The formation energy and volume per atom of 16 crystals of space group P4/mcc were calculated with PBE, using VASP 6.6.1, and are given in the table. Mean atomic mass is taken from the formula alone.

```
crystal  formation energy (eV/atom)  volume per atom (Å³)  mean atomic mass (u)
Tb4NiSb                       -0.45                 26.93                 136.0
Ta4NiSi                       -0.41                 16.00                 135.1
Er4CoAs                       -0.51                 23.81                 133.8
Hf4FeP                        -0.56                 18.16                 133.5
Lu4NiP                        -0.59                 22.30                 131.6
Dy4NiAs                       -0.55                 24.84                 130.6
Tm4CrSi                       -0.12                 24.46                 126.0
Nd4NiAs                       -0.47                 27.47                 118.4
Zr4CoAs                       -0.57                 19.35                  83.1
Nb4CrGe                       -0.06                 17.17                  82.7
Zr4CoP                        -0.64                 18.57                  75.8
Zr4NiP                        -0.68                 18.57                  75.8
Zr4CoSi                       -0.48                 18.98                  75.3
Zr4MnP                        -0.51                 18.99                  75.1
Ti4MnAs                       -0.37                 16.15                  53.6
Mn4CoP                        -0.07                 10.85                  51.6
```

Formation energy and volume per atom are not clearly related here.